Effective hole mass, density and band gap for a set of crystals that contain germanium

The table below lists the effective hole mass, density and band gap of 13 crystals that contain germanium, all calculated with PBEsol in VASP.

<table>
<tr><th>crystal</th><th>structure</th><th>hole mass (mₑ)</th><th>density (g/cm³)</th><th>band gap (eV)</th></tr>
<tr><td>MgGeAs2</td><td>I-42d</td><td>0.13</td><td>4.157</td><td>0.7</td></tr>
<tr><td>Ga4Ge2SeS</td><td>I-4</td><td>0.13</td><td>4.884</td><td>0.5</td></tr>
<tr><td>HfSiGe2N4O2</td><td>P1</td><td>3.61</td><td>4.959</td><td>3.1</td></tr>
<tr><td>Sr4GeTe4Se</td><td>R3m</td><td>0.49</td><td>5.104</td><td>0.9</td></tr>
<tr><td>Sc2ZnGeO6</td><td>I4/m</td><td>0.96</td><td>5.189</td><td>1.8</td></tr>
<tr><td>MnAg2GeS4</td><td>I-42m</td><td>0.67</td><td>5.358</td><td>0.3</td></tr>
<tr><td>HfTi2GeO8</td><td>I-4m2</td><td>1.83</td><td>5.725</td><td>1.8</td></tr>
<tr><td>Zr2GeSnO8</td><td>P2/m</td><td>1.78</td><td>5.870</td><td>1.7</td></tr>
<tr><td>ScGe2BiTe4Se</td><td>Cm</td><td>0.22</td><td>6.301</td><td>0.6</td></tr>
<tr><td>GeSn3O8</td><td>P2/m</td><td>1.44</td><td>6.699</td><td>0.9</td></tr>
<tr><td>HfSiGeN4</td><td>I2_12_12_1</td><td>1.05</td><td>7.235</td><td>2.7</td></tr>
<tr><td>HfGeO3</td><td>P4mm</td><td>0.73</td><td>7.387</td><td>1.4</td></tr>
<tr><td>Zr2HfGeO8</td><td>R-3m</td><td>0.99</td><td>7.505</td><td>2.2</td></tr>
</table>

The band gap and the effective hole mass go roughly hand in hand: a larger band gap usually comes with a larger effective hole mass. The trend does not hold for MgGeAs2 and MnAg2GeS4. With 0.7 eV, MgGeAs2 has the larger band gap (against 0.3 eV for MnAg2GeS4), but its effective hole mass is smaller: 0.13 mₑ against 0.67 mₑ. Averaged over the 7 crystals that contain oxygen, the effective hole mass is 1.62 mₑ. For the remaining crystals the mean is 0.45 mₑ.